For 8 crystals that contain oxygen, the band gap, density and volume per atom were computed at the PBE+U+D3(BJ)-ATM level with the unnamed plane-wave code. The table gives the results.

\begin{tabular}{lrrr}
\hline
crystal & band gap (eV) & density (g/cm³) & volume per atom (Å³) \\
\hline
ZnSn3O4 (I4mm) & 1.297 & 5.85 & 17.2 \\
ScInCu2O4 (P-3m1) & 1.315 & 5.43 & 13.4 \\
Ce3ZrO8 (P4/mmm) & 2.263 & 6.90 & 12.8 \\
Ce3HfO8 (P4/mmm) & 2.198 & 7.86 & 12.8 \\
Hf2SiSnO8 (I-4m2) & 3.455 & 7.21 & 12.1 \\
HfTiSiSnO8 (I-4m2) & 2.676 & 6.01 & 11.5 \\
ZrTiO4 (Pnc2) & 3.331 & 4.91 & 11.5 \\
MgZnO2 (R-3m) & 2.784 & 5.23 & 9.7 \\
\hline
\end{tabular}

The table shows a tendency for the volume per atom to drop as the band gap rises. An exception appears between Hf2SiSnO8 (band gap 3.455 eV, volume per atom 12.1 Å³) and MgZnO2 (band gap 2.784 eV, volume per atom 9.7 Å³). The band gap is larger for Hf2SiSnO8, but its volume per atom is larger. The volume per atom is largest for ZnSn3O4 at 17.2 Å³ and smallest for MgZnO2 at 9.7 Å³.